For 11 single layers I give here the energy above the bulk, mean nearest-neighbour distance and work function. The values come from my own calculations with PBE+D3(BJ), run in GPAW.

```
crystal,energy above the bulk (J/m²),mean nearest-neighbour distance (Å),work function (eV)
NbAlTe4,0.52,2.765,4.915
TiTe2,0.64,2.757,4.778
HfTeSe,0.45,2.740,4.786
HfTeS,0.42,2.668,4.886
Nb3Br8,0.35,2.625,4.377
HfTeS2,0.51,2.577,4.584
NbWSe3S,0.62,2.493,5.470
NbWSn2S8,0.44,2.452,5.913
NbW2S6,0.60,2.416,5.771
Nb2CS2,0.59,2.327,5.612
FeCoO4,0.28,1.883,7.472
```

A larger work function mostly goes with a smaller mean nearest-neighbour distance in this table. NbAlTe4 has a larger work function than Nb3Br8 (4.915 eV against 4.377 eV), yet its mean nearest-neighbour distance is larger: 2.765 Å against 2.625 Å.